### Calculated formation energy, density and mean nearest-neighbour distance for crystals that contain aluminium

This table collects calculated formation energy, density and mean nearest-neighbour distance for 7 crystals that contain aluminium, obtained with PET-OMAD-S in UPET 0.3.1. The column for mean atomic mass follows from the formula of each crystal and does not depend on the calculations.

| crystal | mean atomic mass (u) | formation energy (eV/atom) | density (g/cm³) | mean nearest-neighbour distance (Å) |
|---|---|---|---|---|
| Nb3Al2Mo3 (R32) | 78 | -0.216 | 8.1 | 2.5825 |
| InAlSb2 (Pmn2_1) | 96 | -0.085 | 5.1 | 2.6993 |
| Ti4AlGaC2 (P-3m1) | 39 | -0.797 | 4.8 | 2.2776 |
| GaAlN2 (F-43m) | 31 | -1.038 | 4.7 | 1.9092 |
| Al2TeS (P4/mmm) | 53 | -0.316 | 4.3 | 2.7476 |
| Al4Sb3P (Cm) | 63 | -0.182 | 3.9 | 2.5241 |
| LiAl3 (Cu3Au type) | 22 | -0.084 | 2.3 | 2.8279 |

The mean nearest-neighbour distance and the formation energy tend to rise together: a larger mean nearest-neighbour distance usually goes with a higher formation energy. Al2TeS and Al4Sb3P break the pattern. The mean nearest-neighbour distance is 2.7476 Å for Al2TeS and 2.5241 Å for Al4Sb3P, yet the formation energy of Al2TeS, -0.316 eV/atom, is lower than the -0.182 eV/atom of Al4Sb3P. The formation energy of LiAl3, -0.084 eV/atom, is the highest value in the table, and that of GaAlN2, -1.038 eV/atom, is the lowest.